Below are 13 crystals of space group P4/mmm that contain palladium with their volume per atom and formation energy. The values come from calculations with SevenNet-0, run in SevenNet. The mean atomic mass needs no calculation. The formula alone fixes it.

| crystal | volume per atom (Å³) | formation energy (eV/atom) | mean atomic mass (u) |
|---|---|---|---|
| PdPtW6 | 15.9 | -0.0352 | 176 |
| In6Pd | 25.6 | -0.1700 | 114 |
| Ta6PdPt | 17.5 | -0.1957 | 173 |
| Nb6PdPt | 17.5 | -0.1994 | 107 |
| Mn6PdRuN2 | 11.3 | -0.2213 | 57 |
| AlAuPd6 | 15.6 | -0.3602 | 108 |
| Zn2NiPd | 13.4 | -0.4079 | 74 |
| Ti6PdPt | 16.3 | -0.4692 | 74 |
| AlCuPd2 | 13.9 | -0.6061 | 76 |
| Sr2HgPdO4 | 18.9 | -1.5211 | 68 |
| Ba2HgPdO4 | 20.3 | -1.5638 | 81 |
| Sr2CdPdO4 | 18.6 | -1.5706 | 57 |
| Sr2ZnPdO4 | 17.9 | -1.6597 | 51 |

The formation energy is highest for PdPtW6 (-0.0352 eV/atom) and lowest for Sr2ZnPdO4 (-1.6597 eV/atom). Most pairs of crystals follow one pattern. The one with the higher mean atomic mass also has the higher formation energy.

Ba2HgPdO4 and Mn6PdRuN2 go against this. The mean atomic mass of Ba2HgPdO4 is higher, 81 u against 57 u. Yet its formation energy is lower, -1.5638 eV/atom against -0.2213 eV/atom. The formation energy grows at every step along Sr2ZnPdO4 -1.6597 eV/atom, Sr2CdPdO4 -1.5706 eV/atom, Sr2HgPdO4 -1.5211 eV/atom, where one element moves down its group. Of these crystals, 4 contain oxygen. Their mean formation energy is -1.5788 eV/atom, against -0.2961 eV/atom for the others.